**Table of density and volume per atom for crystals that contain tantalum**

Calculations with HSE06 in the unnamed code give the density and volume per atom of the 8 crystals that contain tantalum shown in the table. The mean atomic mass column is derived from the formula of each crystal, not calculated.

| crystal | structure | mean atomic mass (u) | density (g/cm³) | volume per atom (Å³) |
|---|---|---|---|---|
| Na2TaNbO6 | R3 | 41.6 | 5.809 | 11.9 |
| Ta2O5 | Pbam | 63.1 | 5.908 | 17.7 |
| TiTaSi4 | F222 | 56.9 | 6.679 | 14.1 |
| TiTaSi4 | P2/c | 56.9 | 6.682 | 14.1 |
| Ba3Ti2TaO9 | P-3m1 | 55.5 | 7.099 | 13.0 |
| TaMoN2 | P-6m2 | 76.2 | 12.302 | 10.3 |
| Ta5NbN6 | P-62m | 90.1 | 14.271 | 10.5 |
| TaN | NiAs type | 97.5 | 15.424 | 10.5 |

- The highest density in the table belongs to TaN, with 15.424 g/cm³. The lowest belongs to Na2TaNbO6, with 5.809 g/cm³.
- A higher density mostly goes with a higher mean atomic mass in this table.
- Compare Ba3Ti2TaO9 and Ta2O5: the density is 7.099 g/cm³ for Ba3Ti2TaO9 and 5.908 g/cm³ for Ta2O5, so Ba3Ti2TaO9 has the higher density. Its mean atomic mass, however, is lower: 55.5 u against 63.1 u.
- Why is Ta2O5 less dense than Ba3Ti2TaO9 despite its heavier atoms? Its atoms take up more room (17.7 Å³ against 13.0 Å³), and density is mean atomic mass over volume per atom.
- Averaged over the 3 crystals that contain nitrogen, the density is 13.999 g/cm³, compared with 6.435 g/cm³ for the remaining crystals.